# Table of minimum direct gap, mean nearest-neighbour distance and formation energy for crystals that contain nitrogen

For 9 crystals that contain nitrogen, we calculated the minimum direct gap, mean nearest-neighbour distance and formation energy with PW91, running SIESTA. Here is what came out. Unlike the other columns, the mean atomic mass comes straight from the formula rather than from the calculations.

```
crystal            minimum direct gap (eV)  mean nearest-neighbour distance (Å)  formation energy (eV/atom)  mean atomic mass (u)
YInN2 (R-3m)                         1.601                                 2.41                     −0.9531                    58
AlGaIn2N4 (I-4)                      0.936                                 2.00                     −0.5806                    48
YGaN2 (P-4m2)                        1.659                                 2.10                     −1.0295                    47
Sc3In2N5 (I4/mmm)                    0.397                                 2.25                     −1.2465                    43
Al3As2N (I-4m2)                      0.217                                 2.25                     −0.5869                    41
Li2SnN2 (P-3m1)                      1.663                                 2.13                     −0.3952                    32
Al2GaN3 (P6_3mc)                     3.087                                 1.92                     −1.2815                    28
Si3N4 (P31c)                         4.612                                 1.75                     −1.2183                    20
Si2N2O (Cmc2_1)                      5.050                                 1.69                     −1.6756                    20
```

On the whole, the mean nearest-neighbour distance goes down as the minimum direct gap goes up, although some crystals may not fit the trend. The trend does not hold for Li2SnN2 compared with AlGaIn2N4. With 1.663 eV against 0.936 eV, Li2SnN2 has the larger minimum direct gap, but its mean nearest-neighbour distance of 2.13 Å is larger than that of AlGaIn2N4, which is 2.00 Å. For the 3 crystals that contain indium, the minimum direct gap comes to 0.978 eV on average, against 2.715 eV for the remaining ones.